# Point defects in crystals that contain lithium: maximum atomic spin moment and maximum gap near the Fermi level

Below are calculated values of maximum atomic spin moment and maximum gap near the Fermi level for 8 point defects in crystals that contain lithium. The calculations used LDA in SIESTA. The geometries used here come from an earlier relaxation with r2SCAN.

| crystal | crystal structure | defect | max. spin moment of an atom (μB) | max. gap near the Fermi level (eV) |
|---|---|---|---|---|
| LiGaTe2 | I-42d | Ge-doped, cell of 40 atoms | 0.147 | 0.803 |
| LiIO3 | P6_3 | Sn-doped, cell of 30 atoms | 0.204 | 2.369 |
| Li2O | antifluorite | As-doped, cell of 48 atoms | 0.466 | 2.781 |
| LiTaO3 | R3c | Sc-doped, cell of 40 atoms | 0.000 | 3.421 |
| Li7NbO6 | R3 | Li vacancy (site 3 of 3), cell of 27 atoms | 0.256 | 3.617 |
| NaLiTa2O6 | R3 | Na vacancy, cell of 39 atoms | 0.079 | 4.346 |
| Li3AlGa2O6 | C2/m | Li vacancy (site 2 of 2), cell of 35 atoms | 0.110 | 4.411 |
| LiHF2 | R-3m | S-doped, cell of 32 atoms | 0.769 | 4.497 |

The maximum atomic spin moment is largest for S-doped LiHF2, with 0.769 μB. It is smallest for Sc-doped LiTaO3, with 0.000 μB. The maximum gap near the Fermi level and the maximum atomic spin moment show no clear relation in this table. The Li vacancy in Li3AlGa2O6 and S-doped LiHF2 are close in maximum gap near the Fermi level: 4.411 eV and 4.497 eV. In maximum atomic spin moment they are far apart: 0.110 μB and 0.769 μB.